Calculated elastic constant C11 and Debye temperature of crystals of space group P4mm

For 6 crystals of space group P4mm, I calculated the elastic constant C11 and Debye temperature with SevenNet-0 as implemented in SevenNet. The results are collected in the following table.

<table>
<tr><th>crystal</th><th>C11 (GPa)</th><th>elastic Debye temperature (K)</th></tr>
<tr><td>TaAlCoIr</td><td>320.94</td><td>247</td></tr>
<tr><td>NiAgIr2</td><td>320.85</td><td>269</td></tr>
<tr><td>MnFeNi9Pt</td><td>246.01</td><td>362</td></tr>
<tr><td>Ti2V2Mn2FeCo</td><td>244.41</td><td>302</td></tr>
<tr><td>ZnAl3FeNi3</td><td>212.62</td><td>405</td></tr>
<tr><td>Sr2TiPbO6</td><td>195.47</td><td>366</td></tr>
</table>

In this set, the Debye temperature is highest for ZnAl3FeNi3 and lowest for TaAlCoIr. Crystals with a higher Debye temperature tend to have a lower elastic constant C11, although the trend is not without exceptions. This does not hold for MnFeNi9Pt and Ti2V2Mn2FeCo. Although the Debye temperature of MnFeNi9Pt is higher (362 K compared with 302 K), its elastic constant C11 of 246.01 GPa is higher than the 244.41 GPa of Ti2V2Mn2FeCo. A similar Debye temperature does not imply a similar elastic constant C11, as MnFeNi9Pt and Sr2TiPbO6 show: their Debye temperatures are 362 K and 366 K, their elastic constants C11 246.01 GPa and 195.47 GPa. Averaged over the 3 crystals that contain iron, the Debye temperature is 356 K. For the remaining crystals, the mean is 294 K.